# Computed values of Debye temperature and density for crystals of space group Pmm2

Listed here are the Debye temperature and density of 17 crystals of space group Pmm2, each value calculated with PBEsol in VASP.

| crystal | elastic Debye temperature (K) | density (g/cm³) |
|---|---|---|
| InAg3 | 199.2 | 10.22 |
| AlIn3N4 | 441.5 | 6.30 |
| Ga4BiSb3 | 222.0 | 6.04 |
| Zn3CdO4 | 331.0 | 6.04 |
| In4SbAs3 | 222.0 | 5.62 |
| GaB3SbAs3 | 492.1 | 5.56 |
| Zn4Te3S | 244.6 | 5.49 |
| AlIn3Sb4 | 209.5 | 5.37 |
| AlGa2InSb4 | 241.3 | 5.28 |
| AlIn3As4 | 263.5 | 5.21 |
| Li2TaNbO6 | 530.3 | 5.16 |
| Al3GaBiSb3 | 250.8 | 5.06 |
| Al2GaBSb4 | 286.1 | 4.95 |
| Al4BiSb3 | 256.9 | 4.73 |
| AlIn3P4 | 329.8 | 4.28 |
| AlGaTeS2 | 257.7 | 3.83 |
| Mg3CdSeS3 | 273.1 | 3.13 |

Knowing the density of a crystal in this table tells little about its Debye temperature. With a density of 5.62 g/cm³ for In4SbAs3 and 5.56 g/cm³ for GaB3SbAs3, the two are close in density. Their Debye temperature, however, is 222.0 K and 492.1 K. No crystal here has a Debye temperature above that of Li2TaNbO6 (530.3 K) or below that of InAg3 (199.2 K).